**Transverse speed of sound, formation energy and elastic constant C12 for a set of crystals that contain yttrium**

The table lists the transverse speed of sound, formation energy and elastic constant C12 of 11 crystals that contain yttrium, calculated with MACE-MPA-0 in MACE.

```
crystal     structure  transverse speed of sound (km/s)  formation energy (eV/atom)  C12 (GPa)
YZn2      cubic Laves                             2.395                     −0.3518      37.50
LuYAl2O6       P4/mmm                             4.455                     −3.3217     113.00
Y3GaO           Pm-3m                             2.819                     −1.4762      45.31
YSc2AlO6           R3                             4.269                     −3.4698     140.07
YPbPSe         P4/mmm                             2.241                     −0.9623      63.92
YZrN2            R-3m                             4.553                     −1.7725      99.77
Y2InTl5        I4/mmm                             1.508                     −0.2827      25.52
YSc3N           Pm-3m                             3.027                     −0.5394      48.21
Y2GaTlO6           R3                             2.680                     −2.4763     123.43
Y3C2I           P-3m1                             2.791                     −0.7118      61.22
Y2PN           P4/mmm                             3.879                     −1.3326      73.19
```

Crystals with a higher formation energy tend to have a lower elastic constant C12. YPbPSe deviates from this trend: its formation energy (−0.9623 eV/atom) exceeds that of Y3GaO (−1.4762 eV/atom), yet its elastic constant C12 (63.92 GPa) is higher than that of Y3GaO (45.31 GPa). Y2InTl5 has the highest formation energy in the table (−0.2827 eV/atom), and YSc2AlO6 has the lowest formation energy (−3.4698 eV/atom). Averaged over the 4 crystals that contain oxygen, the formation energy is −2.6860 eV/atom. The other crystals average −0.8504 eV/atom.